# Results for crystals of four elements: densities of states near the Fermi level

The following table gives 13 crystals of four elements together with their densities of states near the Fermi level, as obtained from r2SCAN+SOC calculations run in the unnamed plane-wave code. The structures themselves come from an earlier relaxation with PBE, not from the method used for the properties. The mean atomic mass, by contrast, is not a result of the calculations. It can be found from the formula.

```
crystal,structure,DOS within 0.2 eV of the Fermi level (states/eV per atom),mean atomic mass (u)
TiZn2AuPd4,R-3m,0.563,100.16
TiZn2Ni2Au,P4mm,0.696,82.16
CdCuPb2O4,P4/mmm,0.102,81.79
Li4CuAgBi2,R3m,0.040,77.14
TaMoCN,P3m1,0.237,75.73
TaNb2MoC3,R3m,0.212,71.25
ZrHf2Nb2N5,Imm2,0.388,70.41
AlInSbN,P3m1,0.181,69.39
TiTaAlC,P-3m1,0.264,66.95
Ti3WCN,Imm2,0.391,58.91
Si3Ge2SnC2,P3m1,0.185,46.53
Al2Ga2AsN3,Cm,0.046,38.79
Ca2LiOsO6,Fm-3m,0.442,37.33
```

The density of states near the Fermi level ranges from 0.040 states/eV per atom for Li4CuAgBi2 up to 0.696 states/eV per atom for TiZn2Ni2Au. There is no obvious tendency connecting mean atomic mass and density of states near the Fermi level in this table, so one cannot be used to guess the other. It helps to split the table in two. Of the crystals, 4 contain titanium, and their mean density of states near the Fermi level is 0.478 states/eV per atom, whereas the other crystals have a mean of 0.204 states/eV per atom. TiZn2Ni2Au and CdCuPb2O4 have nearly the same mean atomic mass, 82.16 u and 81.79 u, but clearly different values of density of states near the Fermi level: 0.696 states/eV per atom and 0.102 states/eV per atom.